**Calculated surface energy and mean nearest-neighbour distance of films with (110) faces that contain nickel**

Below are the surface energy and mean nearest-neighbour distance of 18 films with (110) faces that contain nickel. These were computed, not measured. We used PET-OMat-S as run in UPET 0.3.1.

```
crystal         crystal structure    film  surface energy (J/m²)  mean nearest-neighbour distance (Å)
Al3NiAg2(110)              P4/mmm   6.3 Å                   1.00                               2.6380
NiPt(110)                  P4/mmm  11.4 Å                   2.13                               2.6124
In2Ni3Bi2(110)               C2/m   7.9 Å                   0.79                               2.5951
NiPd(110)                  P4/mmm   9.6 Å                   1.77                               2.5797
NiRuGe2(110)               P4/mmm   6.5 Å                   0.70                               2.5317
TiZnNiCu(110)                P4mm   6.5 Å                   1.46                               2.4805
MnNi(110)               CsCl type  10.1 Å                   1.79                               2.4767
AlNi(110)               CsCl type  10.1 Å                   1.57                               2.4637
VNi4Mo(110)                  C2/m   7.4 Å                   2.87                               2.4564
Ni3Pt(110)                 P4/mmm   5.6 Å                   2.21                               2.4550
Fe5Co2Ni3(110)               P2/m   6.4 Å                   2.46                               2.3971
Ni(110)                       fcc   7.3 Å                   2.46                               2.3921
NiMoSi(110)          half-Heusler   7.8 Å                   1.60                               2.3801
CoNiSe4(110)                 P2/m   5.8 Å                   0.27                               2.3549
NiPdSi(110)          half-Heusler   3.9 Å                   1.36                               2.3408
CoNiSi2(110)                 Pmm2   4.4 Å                   1.16                               2.3091
Fe3NiB2(110)                 Fmm2   5.4 Å                   2.54                               2.0406
CoNiB2(110)                  Amm2   5.2 Å                   1.79                               1.9277
```

In these crystals, the mean nearest-neighbour distance did not follow the surface energy in any clear way. Al3NiAg2(110) had the largest mean nearest-neighbour distance in the table, 2.6380 Å. CoNiB2(110) had the smallest, 1.9277 Å.